The values below are maximum gap near the Fermi level, distance to the site's neighbours and change in volume per atom of 8 point defects in crystals that contain tellurium, computed with HSE06 as implemented in VASP 6.6.1.

| crystal | crystal structure | defect | max. gap near the Fermi level (eV) | mean distance to neighbours (Å) | change in volume (%) |
|---|---|---|---|---|---|
| ZnTe | zinc blende | 12.5% Ga | 0.9 | 2.768 | 2.6 |
| Te | P3_121 | 5.56% Be | 0.4 | 2.437 | -8.2 |
| BeTe | zinc blende | 12.5% S | 2.5 | 2.220 | -4.7 |
| Cu2HgSiTe4 | I-42m | Sb-doped, cell of 40 atoms | 0.6 | 2.834 | 2.1 |
| MgTe | wurtzite | 12.5% Be | 3.1 | 2.518 | -4.7 |
| MgCu2GeTe4 | I-42m | 12.5% As | 0.7 | 2.438 | -3.3 |
| PbTe | rock salt | Ni-doped, cell of 32 atoms | 1.4 | 3.023 | -1.2 |
| VAg3Te4 | P-43m | 12.5% Bi | 0.9 | 2.780 | 0.2 |

Across the table, knowing the maximum gap near the Fermi level of a crystal says little about its change in volume per atom. The maximum gap near the Fermi level ranges from 0.4 eV for Te with 5.56% Be to 3.1 eV for MgTe with 12.5% Be.